**Minimum optical phonon frequency, density, lattice parameter a and maximum zone-centre phonon frequency without LO shift for a set of crystals of the Cu3Au type**

The table lists the minimum optical phonon frequency, density, lattice parameter a and maximum zone-centre phonon frequency without LO shift of 18 crystals of the Cu3Au type, as calculated with SevenNet-0 in SevenNet 0.13.0.

```
crystal  min. optical phonon at Γ (cm⁻¹)  density (g/cm³)  a (Å)  max. phonon at Γ, no LO shift (cm⁻¹)
TaAl3                                162            6.811   4.00                                268.27
TiCo3                                150            7.993   3.60                                245.72
GaNi3                                147            8.922   3.58                                246.92
Co3Mo                                138            9.732   3.60                                226.21
Co3W                                 132           12.815   3.60                                222.58
Ni3Si                                130            7.935   3.50                                279.60
NiPd3                                123           10.900   3.86                                196.51
GaCu3                                115            8.627   3.69                                199.60
Ni3Sb                                107            9.578   3.72                                196.39
LuMg3                                105            4.186   4.62                                172.03
TiAg3                                101            8.738   4.13                                205.71
ZrZn3                                 93            7.085   4.07                                189.90
TaCd3                                 91           10.700   4.32                                146.95
Al3Mo                                 66            4.784   3.95                                198.69
ThSn3                                 32            9.058   4.76                                 75.44
SrPb3                                 18            9.196   5.04                                 81.61
GaRu3                                -31           11.092   3.82                                187.86
Fe3Pd                                -40            8.747   3.73                                222.75
```

With 5.04 Å, the lattice parameter a of SrPb3 is the largest in the table. That of Ni3Si, 3.50 Å, is the smallest. A general tendency is observed for the lattice parameter a to fall as the maximum zone-centre phonon frequency without LO shift rises. The tendency is not followed by TaAl3 and GaCu3. Although the maximum zone-centre phonon frequency without LO shift of TaAl3 is higher (268.27 cm⁻¹ against 199.60 cm⁻¹), its lattice parameter a is larger than that of GaCu3 (4.00 Å against 3.69 Å). TiAg3 and GaRu3 constitute a further case that runs counter to the tendency. The maximum zone-centre phonon frequency without LO shift is higher for TiAg3, at 205.71 cm⁻¹ versus 187.86 cm⁻¹, whereas the lattice parameter a is larger for TiAg3 (4.13 Å) than for GaRu3 (3.82 Å). For the 3 crystals that contain cobalt, the mean lattice parameter a amounts to 3.60 Å. For all others it is 4.05 Å.

A negative entry in the table of phonon frequencies is to be read as an imaginary frequency. Such a frequency indicates that the structure, in this form, is not stable.